# Calculated minimum direct gaps of crystals that contain fluorine

The table below gives the minimum direct gaps of 8 crystals that contain fluorine, as calculated with HSE06@PBE in GPAW. The calculations were done on structures that had previously been relaxed with LDA. The mean atomic mass is not a result of the calculations but follows directly from the formula.

```
crystal  structure  mean atomic mass (u)  minimum direct gap (eV)
NaTlF4        R-3m                  50.6                      5.5
NaInF4        R-3m                  35.6                      7.0
CaClF       P4/nmm                  31.5                      7.3
KF       rock salt                  29.0                      8.9
NaGaF4        R-3m                  28.1                      7.2
CaF2      fluorite                  26.0                     10.1
MgF2        rutile                  20.8                      9.7
LiF      rock salt                  13.0                     12.2
```

The largest minimum direct gap in the table is found for LiF (12.2 eV), and the smallest for NaTlF4 (5.5 eV). The minimum direct gap and the mean atomic mass broadly run in opposite directions: the crystals with a larger minimum direct gap mostly have a lower mean atomic mass. An exception is seen with CaClF and NaGaF4: CaClF has the larger minimum direct gap (7.3 eV against 7.2 eV), yet its mean atomic mass (31.5 u) is higher than that of NaGaF4 (28.1 u). When one element is exchanged for heavier members of the same group, as in NaGaF4 7.2 eV, NaInF4 7.0 eV, NaTlF4 5.5 eV, the minimum direct gap falls at each step.